## Gallium-doped crystals and their distance to the site's neighbours and substitution energy

For 11 gallium-doped crystals, the table gives the distance to the site's neighbours and substitution energy. The calculations used PET-OMAD-S as implemented in UPET.

```
crystal   crystal structure                                                               defect  mean distance to neighbours (Å)  substitution energy (eV)
CaBe2Ge2             P4/nmm                                           Ga-doped, cell of 30 atoms                            2.363                       0.6
TiTaSi4                F222                                           Ga-doped, cell of 36 atoms                            2.693                       0.5
Al3Pd2                P-3m1                                           Ga-doped, cell of 30 atoms                            2.566                       0.4
CaSi2                  R-3m                                           Ga-doped, cell of 48 atoms                            2.473                       0.2
Ti2SiGe                C2/m                                           Ga-doped, cell of 28 atoms                            2.794                       0.2
ZrSi2                  Cmcm  Ga-doped, +1.2% biaxial strain in the (001) plane, cell of 30 atoms                            2.753                       0.2
SiGe7                  P3m1                                           Ga-doped, cell of 48 atoms                            2.435                       0.0
Al2In             CdI2 type                                           Ga-doped, cell of 27 atoms                            3.021                      -0.1
In4AsP3                 R3m                                           Ga-doped, cell of 32 atoms                            2.417                      -0.2
ScPd6Sb              P4/mmm                                           Ga-doped, cell of 32 atoms                            2.763                      -0.3
ZnO             zinc blende                                           Ga-doped, cell of 32 atoms                            1.886                      -0.5
```

The largest distance to the site's neighbours in the table is that of Ga-doped Al2In, 3.021 Å. The smallest is that of Ga-doped ZnO, 1.886 Å. The distance to the site's neighbours shows no clear trend with the substitution energy. All defects are neutral, and their energies refer to exchange of atoms with the pure elements.